## Calculated minimum direct gaps of crystals of three elements

Runs with PW91 in ABINIT give the minimum direct gaps of 12 crystals of three elements shown below. The formula alone fixes the mean atomic mass, so no calculation enters that column.

| crystal | structure | minimum direct gap (eV) | mean atomic mass (u) |
|---|---|---|---|
| ZrTiO4 | I-4m2 | 2.5 | 34 |
| KNbO3 | Amm2 | 3.0 | 36 |
| Al3AsP2 | P3m1 | 2.4 | 36 |
| GaAlP2 | P-4m2 | 1.7 | 40 |
| BaZrO3 | cubic perovskite | 3.4 | 55 |
| PbTiO3 | P4mm | 2.9 | 61 |
| PbTiO3 | cubic perovskite | 1.7 | 61 |
| PbZrO3 | cubic perovskite | 2.4 | 69 |
| SnPbO3 | cubic perovskite | 2.1 | 75 |
| ZnCdSe2 | R3m | 0.6 | 84 |
| Cd3Te2S | I-4m2 | 0.5 | 104 |
| ZnCdTe2 | R3m | 0.6 | 108 |

At the top in minimum direct gap stands BaZrO3 with 3.4 eV, at the bottom Cd3Te2S with 0.5 eV. Across the table, minimum direct gaps and mean atomic masses mostly move in opposite directions. Exceptions exist, among them BaZrO3 and ZrTiO4. The minimum direct gap of BaZrO3 is larger (3.4 eV versus 2.5 eV), while its mean atomic mass is higher (55 u versus 34 u). Splitting the table gives a mean minimum direct gap of 0.6 eV for the 3 crystals that contain cadmium and 2.5 eV for the rest.